## Computed formation energy and volume per atom for crystals that contain cobalt

The table lists 8 crystals that contain cobalt with their formation energy and volume per atom. All values were calculated with PBE in Quantum ESPRESSO 7.5.

```
crystal             formation energy (eV/atom)  volume per atom (Å³)
Zr6Ga2Co (P-62m)                        −0.414                19.939
LaCo2Ge2 (I4/mmm)                       −0.557                17.252
Hf2Co3Si3Ge (Amm2)                      −0.455                14.091
TiCoSi (P-62m)                          −0.788                12.961
TaCo3 (R-3m)                            −0.209                11.952
Al2CoNi (P4/mmm)                        −0.591                11.886
FeCo3 (P-6m2)                            0.047                11.095
Li6CoO4 (P4_2/nmc)                      −1.642                 9.093
```

Here the volume per atom and the formation energy seem unrelated. Neither tracks the other in a clear way. FeCo3 has the highest formation energy in the table, 0.047 eV/atom. Li6CoO4 has the lowest, −1.642 eV/atom.

Volumes from PBE are usually slightly larger than measured ones. As a result, densities come out slightly too low.